Calculated distance to the site's neighbours, substitution energy and change in volume per atom for point defects in crystals that contain oxygen

Below are the distance to the site's neighbours, substitution energy and change in volume per atom of 8 point defects in crystals that contain oxygen. All values were calculated with PET-OMat-S using UPET 0.3.1.

| crystal | crystal structure | defect | mean distance to neighbours (Å) | substitution energy (eV) | change in volume (%) |
|---|---|---|---|---|---|
| Li3ClO | Pm-3m | Te-doped, cell of 40 atoms | 2.7782 | 3.40 | 4.1 |
| SrHfO3 | I4/mcm | Ca-doped, cell of 30 atoms | 2.7035 | 0.27 | -0.9 |
| CdSn5O6 | Pmm2 | Bi-doped, cell of 24 atoms | 2.2507 | 0.82 | 0.3 |
| MgZnAl4O8 | Cm | Sn-doped, cell of 28 atoms | 2.2401 | 4.63 | 4.9 |
| Ca2SnO4 | Pbam | Au-doped, cell of 28 atoms | 2.1887 | 5.38 | 0.2 |
| MgZn3Cd2O6 | P3m1 | In-doped, cell of 36 atoms | 2.1059 | -0.64 | 0.2 |
| BaIn2O4 | P2_1/m | Si-doped, cell of 28 atoms | 1.8925 | -0.73 | -2.6 |
| Ti3Pb2O8 | C2/m | Ga-doped, cell of 26 atoms | 1.8712 | 0.16 | -0.4 |

- Where the change in volume per atom is larger, the substitution energy is usually higher too.
- Compare Te-doped Li3ClO with Au-doped Ca2SnO4. The change in volume per atom is larger for Te-doped Li3ClO (4.1 % against 0.2 %), but the substitution energy of Te-doped Li3ClO is lower (3.40 eV against 5.38 eV).
- Of the crystals in the table, Au-doped Ca2SnO4 has the highest substitution energy, at 5.38 eV, and Si-doped BaIn2O4 the lowest, at -0.73 eV.

The defects are neutral, and their energies are for atoms exchanged with the pure elements.